In this example, VASP and PBEsol0 were used to calculate the volume per atom and density for 8 crystals of two elements, and the results are collected in the table below. Keep in mind that the mean atomic mass needs no calculation of this kind, since the formula already fixes it.

| crystal | structure | volume per atom (Å³) | mean atomic mass (u) | density (g/cm³) |
|---|---|---|---|---|
| GaSb | zinc blende | 27.8 | 95.74 | 5.7 |
| PbS | rock salt | 25.7 | 119.63 | 7.7 |
| HgS | zinc blende | 25.1 | 116.33 | 7.7 |
| AgBr | rock salt | 23.2 | 93.89 | 6.7 |
| ZnSe | zinc blende | 22.4 | 72.18 | 5.4 |
| BeTe | zinc blende | 22.0 | 68.31 | 5.2 |
| MoP | WC type | 13.8 | 63.46 | 7.6 |
| SiC | zinc blende | 10.2 | 20.05 | 3.3 |

Next, compare mean atomic mass and volume per atom. In this table, a higher mean atomic mass usually goes along with a larger volume per atom. Not every pair follows it. Compare PbS and GaSb: the mean atomic mass of PbS is 119.63 u, that of GaSb is 95.74 u, but for the volume per atom we find 25.7 Å³ for PbS and 27.8 Å³ for GaSb, so the volume per atom of PbS is smaller.